VASP 6.6.1 calculations with PBE0 gave the maximum gap near the Fermi level and maximum atomic spin moment of the 7 point defects in crystals that contain zinc tabulated below. All calculations use structures relaxed earlier with r2SCAN.

```
crystal   crystal structure                                             defect  max. gap near the Fermi level (eV)  max. spin moment of an atom (μB)
ZnS                  P6_3mc                         Zr-doped, cell of 32 atoms                                2.55                              1.18
Zn2Ni3O8             P6_3mc  Ni-on-Zn antisite (6-fold site), cell of 26 atoms                                2.18                              1.62
ZnGeO3                  R3c                         Cu-doped, cell of 40 atoms                                2.01                              0.67
Zn3SeS2                  Cm                                           8.33% Sb                                1.44                              0.29
BaZnAsF              P4/nmm                       Zn vacancy, cell of 31 atoms                                1.18                              0.00
ZnCdTe2                 R3m                         In-doped, cell of 28 atoms                                0.88                              0.14
Zn2CdO3                  R3                          P-doped, cell of 24 atoms                                0.46                              0.30
```

The maximum atomic spin moment ranges from 0.00 μB for the Zn vacancy in BaZnAsF to 1.62 μB for the Ni-on-Zn antisite in Zn2Ni3O8. Where the maximum gap near the Fermi level is larger, the maximum atomic spin moment is mostly larger as well. The Zn vacancy in BaZnAsF and P-doped Zn2CdO3 run against the tendency. The Zn vacancy in BaZnAsF has the larger maximum gap near the Fermi level, 1.18 eV against 0.46 eV, yet the smaller maximum atomic spin moment, 0.00 μB against 0.30 μB.